For 6 nitrogen vacancies in crystals that contain nitrogen, the gap between filled and empty levels and maximum atomic spin moment given below were obtained from r2SCAN+D3(BJ)-ATM calculations performed with the unnamed code. All structures used here were relaxed beforehand with r2SCAN.

<table>
<tr><th>crystal</th><th>crystal structure</th><th>defect</th><th>gap between filled and empty levels (eV)</th><th>max. spin moment of an atom (μB)</th></tr>
<tr><td>NaNO3</td><td>R-3c</td><td>N vacancy, cell of 29 atoms</td><td>1.793</td><td>0.292</td></tr>
<tr><td>SiGe5N8</td><td>I-4</td><td>N vacancy (next to 2 Ge and 1 Si), cell of 27 atoms</td><td>0.330</td><td>0.099</td></tr>
<tr><td>ScAl2GaN4</td><td>Pm</td><td>N vacancy (next to 1 Al, 2 Ga and 1 Sc), cell of 31 atoms</td><td>0.416</td><td>0.087</td></tr>
<tr><td>Li2PNO2</td><td>Cmc2_1</td><td>N vacancy, cell of 47 atoms</td><td>1.140</td><td>0.081</td></tr>
<tr><td>YScAlGaN4</td><td>Pm</td><td>N vacancy (next to 2 Ga, 1 Sc and 1 Y), cell of 31 atoms</td><td>0.314</td><td>0.069</td></tr>
<tr><td>GaAlN2</td><td>Cm</td><td>N vacancy (site 4 of 6), cell of 35 atoms</td><td>0.262</td><td>0.043</td></tr>
</table>

There is a tendency for the maximum atomic spin moment to increase along with the gap between filled and empty levels: crystals with a larger gap between filled and empty levels mostly have a larger maximum atomic spin moment. One departure from the trend involves the N vacancy in Li2PNO2 and the N vacancy in SiGe5N8: the N vacancy in Li2PNO2 has the larger gap between filled and empty levels of the two (1.140 eV versus 0.330 eV) but the smaller maximum atomic spin moment (0.081 μB versus 0.099 μB).